Transverse speed of sound, elastic constant C11 and density in crystals of space group I-42d

The table holds calculated transverse speed of sound, elastic constant C11 and density. It covers 12 crystals of space group I-42d. The calculations used SevenNet-0 in SevenNet.

| crystal | transverse speed of sound (km/s) | C11 (GPa) | density (g/cm³) |
|---|---|---|---|
| Ga2GeS | 1.361 | 51 | 4.430 |
| CdGeAs2 | 1.518 | 61 | 5.263 |
| Ga2GeSe | 1.548 | 51 | 4.915 |
| CdGeP2 | 2.156 | 86 | 4.421 |
| Al2GeSe | 2.192 | 67 | 3.585 |
| MgSiAs2 | 2.380 | 81 | 3.479 |
| CdSiP2 | 2.484 | 99 | 3.877 |
| GaAlAs2 | 2.635 | 92 | 4.327 |
| LiGaS2 | 2.656 | 54 | 2.857 |
| MgSiP2 | 3.371 | 106 | 2.239 |
| MgGeN2 | 4.101 | 217 | 4.298 |
| MgSiN2 | 5.308 | 280 | 3.088 |

As a rule, the density is lower where the transverse speed of sound is higher. The rule is not strict. An exception: GaAlAs2 has a higher transverse speed of sound than Al2GeSe (2.635 km/s against 2.192 km/s). Its density is higher all the same (4.327 g/cm³ against 3.585 g/cm³).